## Values of density of states near the Fermi level and maximum atomic spin moment in point defects in crystals that contain manganese

The table lists the density of states near the Fermi level and maximum atomic spin moment of 14 point defects in crystals that contain manganese. All values come from calculations with PBEsol in VASP. The calculations use crystal structures relaxed beforehand with another method, PBE.

<table>
<tr><th>crystal</th><th>crystal structure</th><th>defect</th><th>DOS within 0.4 eV of the Fermi level (states/eV per atom)</th><th>max. spin moment of an atom (μB)</th></tr>
<tr><td>MnAu2</td><td>I4/mmm</td><td>Ag-doped, cell of 27 atoms</td><td>0.36</td><td>3.833</td></tr>
<tr><td>Mn2CoCuSb2</td><td>R3m</td><td>Co vacancy, cell of 23 atoms</td><td>0.40</td><td>3.894</td></tr>
<tr><td>VMnB4</td><td>Pmmm</td><td>Mn vacancy, cell of 23 atoms</td><td>0.41</td><td>2.017</td></tr>
<tr><td>Mn2Al5</td><td>P4/mbm</td><td>25% Zn</td><td>0.47</td><td>1.993</td></tr>
<tr><td>Mn2HN</td><td>R-3m</td><td>H vacancy, cell of 27 atoms</td><td>0.60</td><td>1.912</td></tr>
<tr><td>MnGaCo2</td><td>Heusler</td><td>Ga-on-Co antisite, cell of 32 atoms</td><td>0.63</td><td>2.773</td></tr>
<tr><td>MnNiTeSe</td><td>P3m1</td><td>25% P</td><td>0.66</td><td>3.447</td></tr>
<tr><td>Ti2MnFe</td><td>P4/mmm</td><td>Au-doped, +1.5% biaxial strain in the (001) plane, cell of 32 atoms</td><td>0.71</td><td>0.691</td></tr>
<tr><td>Mn2P</td><td>P-62m</td><td>11.1% Se</td><td>0.91</td><td>2.750</td></tr>
<tr><td>MnFe2Pt</td><td>Pmm2</td><td>25% Pb</td><td>1.06</td><td>3.269</td></tr>
<tr><td>Mn3Co3Pt2</td><td>P4mm</td><td>25% Au</td><td>1.08</td><td>3.541</td></tr>
<tr><td>Mn3Co3Sn2</td><td>Amm2</td><td>16.7% Ti</td><td>1.08</td><td>2.759</td></tr>
<tr><td>Mn2FeCo3Ni6</td><td>Pmm2</td><td>16.7% Li</td><td>1.11</td><td>3.163</td></tr>
<tr><td>Mn6FeCu</td><td>Pm-3</td><td>16.7% Hf</td><td>1.40</td><td>1.206</td></tr>
</table>

Knowing the density of states near the Fermi level of a crystal here says little about its maximum atomic spin moment. At 3.894 μB, the maximum atomic spin moment of the Co vacancy in Mn2CoCuSb2 is the largest in the table. The smallest maximum atomic spin moment belongs to Au-doped Ti2MnFe, with 0.691 μB.